**Calculated minimum direct gaps for crystals of space group P4_2/mnm**

None of the values in this table are measured. The minimum direct gaps of these 6 crystals of space group P4_2/mnm come from r2SCAN calculations carried out in Quantum ESPRESSO. Keep in mind that the structures were not relaxed with the same method: the relaxation was done with PBE. The mean atomic mass in the table is not a calculated result. It follows directly from the chemical formula.

```
crystal  minimum direct gap (eV)  mean atomic mass (u)
Li3CuO3                      1.4                 18.91
Li3AgO3                      1.7                 25.24
Li3AuO3                      2.4                 37.97
ZnO                          1.2                 40.69
ZrO2                         4.1                 41.07
HfO2                         4.2                 70.16
```

The largest minimum direct gap in the table belongs to HfO2, at 4.2 eV, and the smallest to ZnO, at 1.2 eV. On the whole, minimum direct gap and mean atomic mass move in the same direction here. Crystals with a larger minimum direct gap mostly show a higher mean atomic mass.

Li3AgO3 and ZnO run against this: Li3AgO3 has the larger minimum direct gap (1.7 eV against 1.2 eV), yet its mean atomic mass is lower (25.24 u against 40.69 u). The series Li3CuO3 1.4 eV, Li3AgO3 1.7 eV, Li3AuO3 2.4 eV swaps one element for its heavier neighbour in the same group, and the minimum direct gap rises throughout. If we split the table, the 3 crystals that contain lithium average 1.8 eV in minimum direct gap, and the rest average 3.2 eV.